# Calculated values: band gap, mean nearest-neighbour distance and formation energy of crystals of space group P2_1/m

The table below lists the band gap, mean nearest-neighbour distance and formation energy of 8 crystals of space group P2_1/m, calculated with PBE+D3(BJ) in GPAW.

| crystal | band gap (eV) | mean nearest-neighbour distance (Å) | formation energy (eV/atom) |
|---|---|---|---|
| NbWTe4 | 0.000 | 2.76 | -0.2644 |
| TiSnSe4 | 0.000 | 2.59 | -0.7050 |
| MoSnSe4 | 0.000 | 2.61 | -0.3549 |
| NbMoSe4 | 0.000 | 2.56 | -0.6879 |
| TiS3 | 0.234 | 2.26 | -1.1497 |
| GeSnSe2S2 | 0.370 | 2.52 | -0.3317 |
| Sn2SeS3 | 0.821 | 2.60 | -0.5055 |
| HfTiBr2N2 | 1.133 | 2.24 | -1.6302 |

In most cases, a crystal with a higher formation energy than another also has the larger mean nearest-neighbour distance of the two. The tendency does not hold for GeSnSe2S2 and TiSnSe4: GeSnSe2S2 has the higher formation energy of the two, -0.3317 eV/atom against -0.7050 eV/atom, but its mean nearest-neighbour distance, 2.52 Å, is smaller than that of TiSnSe4, 2.59 Å. Values of the mean nearest-neighbour distance extend from 2.76 Å in the case of NbWTe4 to 2.24 Å in the case of HfTiBr2N2.